**Calculated formation energy and density of crystals of space group I-4m2 that contain oxygen**

Listed here are the formation energy and density of 7 crystals of space group I-4m2 that contain oxygen, as obtained from PBEsol calculations run in VASP 6.6.1. A word of caution: some of the crystals listed here exist only on paper, and calculations of this kind do not show whether all of them can be made.

```
crystal    formation energy (eV/atom)  density (g/cm³)
Si2BiSbO8                       -1.94              6.0
Mg2Cd3O5                        -1.67              5.4
SiSn2PbO8                       -1.57              6.8
NaLiLu2O4                       -3.05              7.7
MgCd4O5                         -1.34              6.0
Zr2TiSiO8                       -3.26              4.6
NaLaTa2O7                       -3.00              6.6
```

Of the crystals in the table, MgCd4O5 has the highest formation energy (-1.34 eV/atom) and Zr2TiSiO8 the lowest (-3.26 eV/atom). Knowing the formation energy of a crystal in this table tells little about its density.